## Single layers: calculated ionisation energy, electron affinity and band gap

For 7 single layers, the table reports ionisation energy, electron affinity and band gap. All entries come from PBEsol calculations run in GPAW. All crystal structures had been relaxed with PBE before these calculations.

```
crystal,ionisation energy (eV),electron affinity (eV),band gap (eV)
FeAu2SiS4,4.62,4.41,0.207
Sb2Te3,4.98,4.29,0.689
Sc3SbTe6,5.46,4.94,0.518
Sn2SeS3,6.54,5.37,1.169
CuAuCl2O4,6.53,5.59,0.940
SnPbCl4,6.85,4.47,2.380
MoO3,8.50,6.65,1.842
```

SnPbCl4 has the largest band gap in the table, at 2.380 eV, and FeAu2SiS4 the smallest, at 0.207 eV. Sorting by ionisation energy shows a tendency: the higher the ionisation energy, the larger the band gap, with some departures. Consider Sc3SbTe6 and Sb2Te3. Although the ionisation energy of Sc3SbTe6 is higher (5.46 eV against 4.98 eV), its band gap is smaller: 0.518 eV against 0.689 eV.